### A comparison of band gaps across crystals that contain phosphorus

The band gaps shown below were computed for 7 crystals that contain phosphorus using RPBE in Quantum ESPRESSO. Structural relaxation had been carried out beforehand with PBEsol, and these structures were used without change. The mean atomic mass listed in the table follows from the formula alone and was not computed.

```
crystal      structure  band gap (eV)  mean atomic mass (u)
In10Sb3As6P         P1            0.0                 99.70
AlGa3P4          P-4m2            1.7                 45.01
Ga4SbAs2P         Pmm2            0.4                 72.68
Mg2P2O7           C2/m            5.9                 20.23
Ga3PN2             P-1            0.6                 44.69
Rb4PCl           P-6m2            0.4                 68.05
AlGa2AsP2         Imm2            1.6                 50.55
```

A higher mean atomic mass generally goes along with a smaller band gap in this set. Not every pair follows this pattern. Although AlGa3P4 has a higher mean atomic mass than Ga3PN2, 45.01 u versus 44.69 u, its band gap of 1.7 eV is larger than that of Ga3PN2, which is 0.6 eV. Of all entries, Mg2P2O7 shows the largest band gap and In10Sb3As6P the smallest.